Calculated change in volume per atom and distance to the site's neighbours for mercury-doped crystals

Below you'll find 7 mercury-doped crystals with their change in volume per atom and distance to the site's neighbours. These are calculated values. The method was PBE, run in VASP 6.6.1.

```
crystal     crystal structure                      defect  change in volume (%)  mean distance to neighbours (Å)
Cu4SnAs10                 R3m  Hg-doped, cell of 30 atoms                  4.60                             2.60
Ga5SbAs2P2                R3m  Hg-doped, cell of 30 atoms                  0.77                             2.63
KLi2AgF4                  I-4  Hg-doped, cell of 32 atoms                  0.46                             2.63
LaTl3              Cu3Au type  Hg-doped, cell of 32 atoms                 −0.26                             3.44
AlInSbAs                 Pmm2  Hg-doped, cell of 32 atoms                 −0.27                             2.75
In                        bcc  Hg-doped, cell of 32 atoms                 −0.36                             3.25
AlGaIn2Sb4                R3m  Hg-doped, cell of 32 atoms                 −0.39                             2.81
```

Change in volume per atom and distance to the site's neighbours mostly move in opposite directions. Where the change in volume per atom is larger, the distance to the site's neighbours is usually smaller. Hg-doped LaTl3 is one case that doesn't fit. Its change in volume per atom of −0.26 % is larger than the −0.39 % of Hg-doped AlGaIn2Sb4. Its distance to the site's neighbours of 3.44 Å is larger than the 2.81 Å of Hg-doped AlGaIn2Sb4. The change in volume per atom ranges from −0.39 % for Hg-doped AlGaIn2Sb4 to 4.60 % for Hg-doped Cu4SnAs10. Averaged over the 3 crystals that contain arsenic, the change in volume per atom is 1.70 %. For the rest it is −0.14 %.